### Table of formation energy, elastic constant C12 and lattice parameter c for crystals of space group P4mm

The table holds calculated formation energy, elastic constant C12 and lattice parameter c. It covers 7 crystals of space group P4mm. The calculations used rev-vdW-DF2 in VASP.

| crystal | formation energy (eV/atom) | C12 (GPa) | c (Å) |
|---|---|---|---|
| BaSnO2 | −2.078 | 82.39 | 3.9654 |
| ZnSnTe2 | −0.037 | 70.65 | 4.1292 |
| PbTiO3 | −2.549 | 102.03 | 4.1993 |
| GePbO2 | −1.226 | 82.36 | 4.6160 |
| Ni2SeS | −0.301 | 40.95 | 4.8543 |
| SnPbO2 | −1.363 | 75.36 | 4.9393 |
| Fe2SeS | −0.457 | 72.46 | 5.2053 |

In most cases a higher formation energy goes with a lower elastic constant C12. This is a tendency, not a law. Compare ZnSnTe2 and Ni2SeS. The formation energy of ZnSnTe2 is higher: −0.037 eV/atom against −0.301 eV/atom. But its elastic constant C12 is higher: 70.65 GPa against 40.95 GPa. Crystals that contain oxygen: 4 entries, mean elastic constant C12 85.53 GPa. All others: mean elastic constant C12 61.35 GPa.